# Table of band gap and in-plane Young's modulus for sheets that contain selenium

Below are the calculated band gap and in-plane Young's modulus of 14 sheets that contain selenium. All values come from PBE calculations in VASP.

```
crystal	band gap (eV)	in-plane Young's modulus (N/m)
SnBiSbSe4	0.5	81.0
Hf3Te2SeS3	0.3	64.8
Bi2Se2O	1.0	150.8
AlGaSe2	2.2	65.4
Re2SeS3	0.0	99.5
SiSe2	0.5	87.8
NbSeS	0.0	84.9
In2Se3	0.5	70.1
ScAsTeSe2	1.2	67.0
ScSnSbSe4	0.9	83.2
Ga2Te2Se	0.0	47.6
CrSe2	0.0	49.8
CdSnTeSe	0.7	16.0
GaAgSeS	0.0	21.5
```

In this set, CdSnTeSe has the lowest in-plane Young's modulus, 16.0 N/m, and Bi2Se2O the highest, 150.8 N/m. Within this set, knowing the band gap of a crystal says little about its in-plane Young's modulus.